## Table of mean nearest-neighbour distance, electron affinity and band gap: films with (100) faces that contain sulfur

Here you will find 9 films with (100) faces that contain sulfur together with their mean nearest-neighbour distance, electron affinity and band gap. Every value comes from a PBE calculation run in VASP.

```
crystal              crystal structure                    film  mean nearest-neighbour distance (Å)  electron affinity (eV)  band gap (eV)
Li2SO4(100)                     P2_1/c                   8.1 Å                                 1.61                    1.34          5.828
Mg5Te2S3(100)                    I-4m2                   6.4 Å                                 2.52                    3.26          1.919
Pb5SeS4(100)                      Immm                   8.6 Å                                 2.78                    3.46          1.211
Cd3Se2S(100)                      Imm2                   6.5 Å                                 2.56                    4.19          1.544
Cd4HgS5(100)                     I-4m2                   8.4 Å                                 2.51                    4.53          1.360
Sr3Cd3Ge3Te8S4(100)                  –  13 Å, S at the surface                                 2.65                    4.54          0.795
MgBe2Pb2S5(100)                   C2/m                  19.3 Å                                 2.29                    4.84          0.508
ZrHfS4(100)                      I-4m2                  10.1 Å                                 2.44                    5.12          1.014
PdPtS2(100)                          –   9 Å, S at the surface                                 2.30                    5.22          0.165
```

The largest electron affinity in this set belongs to PdPtS2(100) (5.22 eV). The smallest belongs to Li2SO4(100) (1.34 eV). There is a general trend in the table for the electron affinity to be smaller where the band gap is larger. The trend does not hold for Cd3Se2S(100) and Pb5SeS4(100). Cd3Se2S(100) has a larger band gap than Pb5SeS4(100) (1.544 eV and 1.211 eV). Its electron affinity of 4.19 eV is still larger than the 3.46 eV of Pb5SeS4(100).